### Computed gap between filled and empty levels and defect formation energy of selected point defects in crystals that contain zinc

For 10 point defects in crystals that contain zinc, we calculated the gap between filled and empty levels and defect formation energy with PBEsol, using VASP 6.6.1, and collect the results in the following table.

| crystal | crystal structure | defect | gap between filled and empty levels (eV) | defect formation energy (eV) |
|---|---|---|---|---|
| Mg2ZnCdO4 | R-3m | Mg-on-Cd antisite, cell of 32 atoms | 2.0 | -3.30 |
| Zn2Cd2SeS3 | P3m1 | Cd-on-Zn antisite (next to 4 S), cell of 32 atoms | 1.1 | 0.24 |
| Zn2TeSe | P3m1 | Te vacancy, cell of 35 atoms | 0.8 | 2.60 |
| Mg2Zn2CdO5 | R3m | Cd-on-Zn antisite (site 1 of 2), cell of 30 atoms | 0.6 | 1.06 |
| MgZn5Te3Se3 | P3m1 | Mg-on-Te antisite (next to 3 Mg and 1 Zn), cell of 36 atoms | 0.1 | 3.64 |
| ScZnAlO4 | R3m | Zn vacancy, cell of 27 atoms | 0.0 | 5.92 |
| ZnS | R3m | Zn vacancy (site 1 of 4), cell of 31 atoms | 0.0 | 4.02 |
| ZnAlInO4 | Imma | In vacancy, cell of 27 atoms | 0.0 | 7.80 |
| ZnHgSeS | R3m | Hg vacancy (site 2 of 4), cell of 47 atoms | 0.0 | 1.32 |
| ZnSiN2 | R3m | Zn-on-Si antisite, −1.2% biaxial strain in the (0001) plane, cell of 28 atoms | 0.0 | 1.89 |

If the table is split into the 3 crystals that contain cadmium and the others, the mean gap between filled and empty levels is 1.2 eV for the first group and 0.1 eV for the second. In most cases, a higher defect formation energy goes together with a smaller gap between filled and empty levels. A comparison of the Mg-on-Te antisite in MgZn5Te3Se3 with the Hg vacancy in ZnHgSeS runs against this tendency: the Mg-on-Te antisite in MgZn5Te3Se3 has a higher defect formation energy (3.64 eV against 1.32 eV), and yet its gap between filled and empty levels, 0.1 eV, is larger than the 0.0 eV of the Hg vacancy in ZnHgSeS.